Calculated values, LDA in VASP: maximum atomic spin moment and maximum gap near the Fermi level for 7 point defects in crystals that contain cadmium, one row per crystal. All geometries come from an earlier relaxation with PBEsol.

| crystal | crystal structure | defect | max. spin moment of an atom (μB) | max. gap near the Fermi level (eV) |
|---|---|---|---|---|
| CdI2 | – | 12.5% S, sheet | 0.4 | 2.1 |
| TiCdCl6 | – | Nb-doped, sheet, cell of 32 atoms | 0.5 | 1.9 |
| CdAs2O6 | P-31m | Mo-doped, cell of 27 atoms | 0.6 | 1.9 |
| ScAlCdO4 | R3m | Cd-on-Sc antisite, cell of 28 atoms | 0.1 | 1.9 |
| MgZn2CdO4 | Pm | Cd vacancy, cell of 31 atoms | 0.3 | 1.1 |
| MgCdSiSnO6 | R3 | Au-doped, cell of 40 atoms | 0.5 | 0.8 |
| ScInCdO4 | R3m | far pair of N dopants, cell of 28 atoms | 0.5 | 0.5 |

Sorting by the maximum atomic spin moment does not bring the maximum gap near the Fermi level into any recognisable order. The maximum atomic spin moment runs from 0.1 μB for the Cd-on-Sc antisite in ScAlCdO4 up to 0.6 μB for Mo-doped CdAs2O6.